## Crystals that contain arsenic: effective electron mass and maximum zone-centre phonon frequency without LO shift

Here we collect the effective electron mass and maximum zone-centre phonon frequency without LO shift of 7 crystals that contain arsenic. The values come from calculations with PBE+D3, run in SIESTA 5.4.2.

\begin{tabular}{lrr}
\hline
crystal & electron mass (mₑ) & max. phonon at Γ, no LO shift (cm⁻¹) \\
\hline
GaAs (zinc blende) & 0.02 & 263 \\
In5AsP4 (I-4) & 0.03 & 333 \\
Mg3AsP (Pmm2) & 0.16 & 370 \\
Al2AsP (R3m) & 0.32 & 422 \\
Al5As3P2 (R3m) & 0.32 & 454 \\
Al2BAsP2 (I-4m2) & 0.34 & 633 \\
Li4AsH (I4\_1/a) & 0.30 & 1014 \\
\hline
\end{tabular}

Crystals with a higher maximum zone-centre phonon frequency without LO shift mostly have a larger effective electron mass as well. Li4AsH and Al2AsP go against this trend. Li4AsH has the higher maximum zone-centre phonon frequency without LO shift of the two, 1014 cm⁻¹ against 422 cm⁻¹. Yet its effective electron mass is smaller: 0.30 mₑ against 0.32 mₑ. The 3 crystals that contain aluminium have a mean effective electron mass of 0.33 mₑ. The others have a mean of 0.13 mₑ. Al2BAsP2 has the largest effective electron mass in the table, 0.34 mₑ. GaAs has the smallest, 0.02 mₑ.